### Worked example: maximum shift of a host atom and defect formation energy of point defects in crystals that contain lead

We start from 18 point defects in crystals that contain lead. For each of them the table gives the maximum shift of a host atom and defect formation energy, calculated at the PBEsol level with Quantum ESPRESSO.

| crystal | crystal structure | defect | max. shift of a host atom (Å) | defect formation energy (eV) |
|---|---|---|---|---|
| BaPbF6 | R-3m | Pb interstitial, +1.6% biaxial strain in the (0001) plane, cell of 25 atoms | 2.50 | −2.23 |
| Si14GePb | P-42m | Pb interstitial, cell of 33 atoms | 2.06 | 3.38 |
| PbTiO3 | P4mm | Pb interstitial, cell of 31 atoms | 1.02 | 7.18 |
| SrCa6Pb | P4/mmm | Ca interstitial, cell of 33 atoms | 0.88 | 1.49 |
| WMoPb2O8 | I-4 | Pb vacancy (site 1 of 2), cell of 23 atoms | 0.59 | 5.20 |
| GePbC2 | P-4m2 | H interstitial, cell of 33 atoms | 0.47 | 1.22 |
| TiNbPb2O6 | P4/mmm | Ti-on-Pb antisite, cell of 30 atoms | 0.41 | −1.14 |
| SiPb2Se4 | P2_1/c | Se vacancy (site 4 of 4), cell of 27 atoms | 0.36 | 1.96 |
| PbSe | I4/mmm | Li interstitial, +1% biaxial strain in the (001) plane, cell of 33 atoms | 0.33 | −0.68 |
| PbS | rock salt | Li interstitial, cell of 33 atoms | 0.31 | −0.43 |
| Pb5SeS4 | R-3m | Cu interstitial, cell of 31 atoms | 0.28 | 1.27 |
| PbTe | rock salt | Li interstitial, cell of 33 atoms | 0.27 | −0.32 |
| Sn2PbTe2Se | P3m1 | Pb vacancy, cell of 23 atoms | 0.22 | 1.19 |
| SnPb4TeSe4 | R3m | Pb vacancy (site 2 of 4), cell of 29 atoms | 0.17 | 1.83 |
| CaTi2PbO6 | P4mm | Pb-on-Ti antisite (site 1 of 2), cell of 40 atoms | 0.17 | 8.40 |
| SnPbSeS | Pmm2 | Pb-on-Sn antisite, cell of 32 atoms | 0.12 | −0.22 |
| Pb2SeS | P4/mmm | Se vacancy, cell of 31 atoms | 0.11 | 2.02 |
| SnPbTeSe | R3m | Pb-on-Sn antisite, cell of 28 atoms | 0.07 | −0.16 |

The maximum shift of a host atom is largest for the Pb interstitial in BaPbF6, at 2.50 Å, and smallest for the Pb-on-Sn antisite in SnPbTeSe, at 0.07 Å. For these crystals, the defect formation energy and the maximum shift of a host atom appear to vary independently of each other. Among the crystals that contain selenium, 8 in number, the maximum shift of a host atom averages 0.21 Å. The other crystals average 0.87 Å. All defects here are neutral. Their energies refer to atoms exchanged with the pure elements.